Here we look at 9 point defects in crystals that contain oxygen. For each one, the table gives the change in volume per atom, substitution energy, gap between filled and empty levels and maximum atomic spin moment, calculated with r2SCAN+D3(BJ)-ATM using the unnamed code.

<table>
<tr><th>crystal</th><th>crystal structure</th><th>defect</th><th>change in volume (%)</th><th>substitution energy (eV)</th><th>gap between filled and empty levels (eV)</th><th>max. spin moment of an atom (μB)</th></tr>
<tr><td>La2MgGeO6</td><td>R-3</td><td>Al-doped, cell of 40 atoms</td><td>-0.2</td><td>-1.28</td><td>0.0</td><td>0.06</td></tr>
<tr><td>CaMoO4</td><td>I4_1/a</td><td>Ta-doped, cell of 48 atoms</td><td>0.0</td><td>-0.04</td><td>0.0</td><td>0.14</td></tr>
<tr><td>Nb2O5</td><td>C2/c</td><td>Zr-doped, cell of 28 atoms</td><td>2.2</td><td>0.61</td><td>0.5</td><td>0.63</td></tr>
<tr><td>Ga2O3</td><td>C2/m</td><td>Ca-doped, cell of 30 atoms</td><td>4.1</td><td>1.24</td><td>0.0</td><td>0.20</td></tr>
<tr><td>Ta2O5</td><td>Cmmm</td><td>Y-doped, cell of 28 atoms</td><td>2.4</td><td>3.54</td><td>0.0</td><td>0.34</td></tr>
<tr><td>AlAgO2</td><td>Pna2_1</td><td>P-doped, cell of 32 atoms</td><td>3.5</td><td>5.07</td><td>0.3</td><td>0.25</td></tr>
<tr><td>InGaZnO4</td><td>R3m</td><td>N-doped, cell of 28 atoms</td><td>0.4</td><td>5.15</td><td>0.0</td><td>0.49</td></tr>
<tr><td>MgSiO3</td><td>Cmcm</td><td>In-doped, cell of 60 atoms</td><td>3.5</td><td>6.74</td><td>0.0</td><td>0.05</td></tr>
<tr><td>TiO2</td><td>I4_1/amd</td><td>Bi-doped, cell of 30 atoms</td><td>4.8</td><td>8.29</td><td>0.3</td><td>0.15</td></tr>
</table>

The substitution energy and the change in volume per atom tend to go together here. In most cases, a crystal whose substitution energy is higher also has a change in volume per atom that is larger, although there can be exceptions. N-doped InGaZnO4 does not follow this pattern. Its substitution energy of 5.15 eV is higher than the 1.24 eV of Ca-doped Ga2O3, yet its change in volume per atom, 0.4 %, is smaller than that of Ca-doped Ga2O3 (4.1 %).